# Minimum direct gap, ionisation energy and electron affinity of films that contain copper

This entry gives minimum direct gap, ionisation energy and electron affinity for 7 films that contain copper. The values come from LDA calculations in GPAW. Before these calculations, all structures had been relaxed with PBEsol.

| crystal | crystal structure | film | minimum direct gap (eV) | ionisation energy (eV) | electron affinity (eV) |
|---|---|---|---|---|---|
| CuInS2(110) | I-42d | 5.8 Å | 0.89 | 5.289 | 4.4 |
| Cu2O(111) | Pn-3m | 7.3 Å | 0.61 | 4.816 | 4.2 |
| Li3Cu2I5(110) | – | 10 Å, Cu at the surface | 1.50 | 5.991 | 4.5 |
| GaCuSe2(110) | I-42d | 7.9 Å | 1.06 | 5.174 | 4.1 |
| LiCuBr2(100) | Pmn2_1 | 6.0 Å | 2.29 | 4.992 | 2.7 |
| GaCuS2(11-20) | P3m1 | 3.7 Å | 1.98 | 5.773 | 3.8 |
| MgCu2O3(100) | Pmmn | 8.0 Å | 0.23 | 4.838 | 4.7 |

The minimum direct gap of LiCuBr2(100) is 2.29 eV, the largest here. The minimum direct gap of MgCu2O3(100) is 0.23 eV, the smallest here. There is a tendency here. Crystals with a larger electron affinity usually have a smaller minimum direct gap. Compare Li3Cu2I5(110) with Cu2O(111). Li3Cu2I5(110) has the larger electron affinity (4.5 eV against 4.2 eV), but its minimum direct gap is larger (1.50 eV against 0.61 eV).